This table gives calculated values of the ionisation energy, electron affinity and band gap for 11 films that contain germanium, obtained with HSE06@PBE in GPAW. Structural relaxation preceded the calculations and was done with r2SCAN.

```
crystal       crystal structure              film  ionisation energy (eV)  electron affinity (eV)  band gap (eV)
Mg2Ge(111)         antifluorite            14.7 Å                     3.5                   2.621            0.9
GeTe(11-20)                 R3m             8.4 Å                     5.0                   3.909            1.0
GeSnSe2(110)             Cmc2_1             8.3 Å                     4.9                   3.631            1.2
SiGe(110)           zinc blende  21.8 Å, H-capped                     4.7                   3.379            1.4
SiGe2(100)                 Imma   7.9 Å, H-capped                     4.8                   2.981            1.9
Ge2SnO6(001)               C2/c             5.3 Å                     8.2                   5.416            2.8
ZrGeO4(100)                Cmmm            13.1 Å                     9.0                   6.169            2.8
Si3Ge(100)               Pmn2_1   5.9 Å, H-capped                     5.5                   2.678            2.9
GeO2(001)              P4_12_12            12.6 Å                     9.4                   5.339            4.1
SiGeO4(001)                P2/c             7.0 Å                     8.5                   3.729            4.8
Li2GeO3(100)             Cmc2_1             4.8 Å                     7.3                   1.825            5.5
```

No crystal in the table exceeds the ionisation energy of GeO2(001), which is 9.4 eV, and none falls below that of Mg2Ge(111), which is 3.5 eV. With some exceptions, the crystals with higher ionisation energies are also those with larger band gaps. The tendency does not hold for ZrGeO4(100) and Li2GeO3(100). The ionisation energy of ZrGeO4(100), 9.0 eV, is higher than that of Li2GeO3(100), 7.3 eV, but its band gap, 2.8 eV, is smaller than the 5.5 eV of Li2GeO3(100). Another exception is GeTe(11-20). Its ionisation energy of 5.0 eV is higher than the 4.7 eV of SiGe(110), yet its band gap, 1.0 eV, is smaller than that of SiGe(110) (1.4 eV). The 5 crystals that contain oxygen have a mean ionisation energy of 8.5 eV. For the others the mean is 4.7 eV.